## Density of states near the Fermi level and formation energy for a set of crystals that contain vanadium

The values in the table below are the density of states near the Fermi level and formation energy of 10 crystals that contain vanadium, calculated with PBE using CP2K 2026.2. The column with the mean atomic mass needs no calculation, as it is fixed by the formula.

```
crystal             mean atomic mass (u)  DOS within 0.2 eV of the Fermi level (states/eV per atom)  formation energy (eV/atom)
ZrV2 (cubic Laves)                    64                                                       1.95                      0.0355
VCoGe (P6_3/mmc)                      61                                                       1.10                     -0.2266
V2WCN2 (P3m1)                         54                                                       0.25                     -0.8180
VW3 (Cmmm)                           151                                                       0.48                     -0.0468
Zr2VIr3Si3 (Amm2)                     99                                                       0.51                     -0.9328
Ti2VCN2 (Imm2)                        31                                                       0.47                     -1.3170
V2PtP2Br2 (C2/m)                      74                                                       0.54                     -0.6264
Ti3VSi4 (Pm)                          38                                                       0.55                     -0.6763
Ti3VSi2Ge2 (Pmmm)                     49                                                       0.67                     -0.4044
V2GeSnH2 (Pmm2)                       49                                                       0.55                     -0.0103
```

ZrV2 comes out with the highest formation energy in the table (0.0355 eV/atom), and Ti2VCN2 with the lowest formation energy (-1.3170 eV/atom). The density of states near the Fermi level follows the formation energy fairly well, in the sense that crystals whose formation energy is higher mostly have a higher density of states near the Fermi level too. VW3 and Ti3VSi4 go against the trend. With a formation energy of -0.0468 eV/atom, VW3 lies above Ti3VSi4 at -0.6763 eV/atom, while its density of states near the Fermi level is lower, at 0.48 states/eV per atom against 0.55 states/eV per atom. V2GeSnH2 is likewise out of line when set next to VCoGe. It has the higher formation energy of the two (-0.0103 eV/atom, against -0.2266 eV/atom for VCoGe), while its density of states near the Fermi level of 0.55 states/eV per atom is lower than the 1.10 states/eV per atom found for VCoGe.